## Computed bulk modulus and minimum optical phonon frequency of crystals of space group P4/mmm

Let's start with the table. It holds the bulk modulus and minimum optical phonon frequency of 16 crystals of space group P4/mmm, all computed with PBE in VASP.

| crystal | bulk modulus (GPa) | min. optical phonon at Γ (cm⁻¹) |
|---|---|---|
| InAu | 70.2 | 50.57 |
| CdSnSeS | 56.7 | -35.69 |
| LiInSe | 24.2 | -38.95 |
| Al2CuRu | 156.9 | 135.26 |
| AlFe2Co3 | 180.1 | 145.02 |
| InAg6Sn | 78.4 | 58.04 |
| GaSb | 46.5 | 26.90 |
| Al2CoPt | 178.6 | 118.26 |
| Mg2ZnCdO4 | 145.8 | 104.51 |
| Co2RhRu | 235.6 | 121.03 |
| TaNbC2 | 313.5 | 176.27 |
| CsTlIBr | 11.0 | -43.97 |
| CaCuSe2 | 51.1 | -36.99 |
| Pb2TeS | 43.7 | -84.80 |
| Sn2TeS | 45.0 | -116.55 |
| ZrRuSi2 | 166.2 | -100.74 |

Roughly speaking, the crystals that have the higher bulk modulus are also the ones with the higher minimum optical phonon frequency, though there are exceptions. ZrRuSi2 and GaSb go against the trend. ZrRuSi2 has the higher bulk modulus of the two (166.2 GPa versus 46.5 GPa), but its minimum optical phonon frequency of -100.74 cm⁻¹ is lower than the 26.90 cm⁻¹ we get for GaSb.

The same thing happens with Sn2TeS and CsTlIBr. Sn2TeS has a higher bulk modulus than CsTlIBr (45.0 GPa versus 11.0 GPa), and still its minimum optical phonon frequency is lower, -116.55 cm⁻¹ compared with -43.97 cm⁻¹. The bulk modulus is highest for TaNbC2 (313.5 GPa) and lowest for CsTlIBr (11.0 GPa). If we split the table, the 3 crystals that contain cobalt average 198.1 GPa in bulk modulus, and the others average 93.0 GPa. One thing to watch for in this table: a negative frequency is how the code reports an imaginary one. If you see it, the structure isn't stable in this form. Keep in mind that a calculation of this kind cannot show whether each of these crystals can actually be made. Some of them exist only on paper.